The density and elastic constant C44 of 12 crystals that contain sulfur follow, all computed in MACE with MACE-MPA-0.

| crystal | structure | density (g/cm³) | C44 (GPa) |
|---|---|---|---|
| HgPt2S3 | P-3m1 | 9.342 | 0.93 |
| ZrS2 | I-42d | 2.793 | 8.67 |
| CdHgSeS | P3m1 | 6.147 | 11.58 |
| MgCdS2 | P-3m1 | 4.275 | 12.69 |
| Sn2Se3S | R-3m | 5.206 | 17.50 |
| PrTiSO2 | P4/mmm | 5.559 | 18.20 |
| VCuSO2 | P4/mmm | 4.242 | 19.06 |
| RbLuSO | R3m | 6.101 | 28.59 |
| BaZrS3 | P3m1 | 4.185 | 32.71 |
| LiBS2 | I-42d | 2.287 | 54.14 |
| TaS | I4_1md | 11.626 | 100.59 |
| ZrS | WC type | 5.778 | 124.35 |

At the top in density stands TaS with 11.626 g/cm³, at the bottom LiBS2 with 2.287 g/cm³. Sorted by density, the crystals show no clear pattern in elastic constant C44.